**Band gap and mean nearest-neighbour distance across films that contain oxygen**

So we have 10 films that contain oxygen. For each, the table shows the band gap and mean nearest-neighbour distance, calculated with PBEsol. The code was Quantum ESPRESSO.

| crystal | crystal structure | film | band gap (eV) | mean nearest-neighbour distance (Å) |
|---|---|---|---|---|
| IrO2(100) | – | 9 Å, O at the surface | 0.00 | 1.95 |
| Ca2CuCl2O2(100) | I4/mmm | 5.7 Å | 0.00 | 2.28 |
| Ti2O3(100) | Pnma | 7.8 Å | 0.00 | 1.98 |
| MgFe2O3(001) | I4/mmm | 12.9 Å | 0.00 | 2.08 |
| CdO(001) | – | 12 Å, Cd at the surface | 0.00 | 2.34 |
| Al4GeO8(001) | C2/m | 15.1 Å | 2.08 | 1.79 |
| HfTiO4(100) | C2/m | 10.1 Å | 2.33 | 1.94 |
| TiGeO4(100) | Cmmm | 6.4 Å | 2.64 | 1.83 |
| ZrO2(100) | P4_2/nmc | 7.2 Å | 3.42 | 2.01 |
| Li2SiO3(110) | Cmc2_1 | 9.3 Å | 4.33 | 1.70 |

Put the band gap next to the mean nearest-neighbour distance. Mostly, when one goes up, the other goes down. Here's an exception. The band gap of ZrO2(100), 3.42 eV, is larger than the 2.08 eV of Al4GeO8(001). Even so, the mean nearest-neighbour distance of ZrO2(100) is larger: 2.01 Å, where Al4GeO8(001) has 1.79 Å.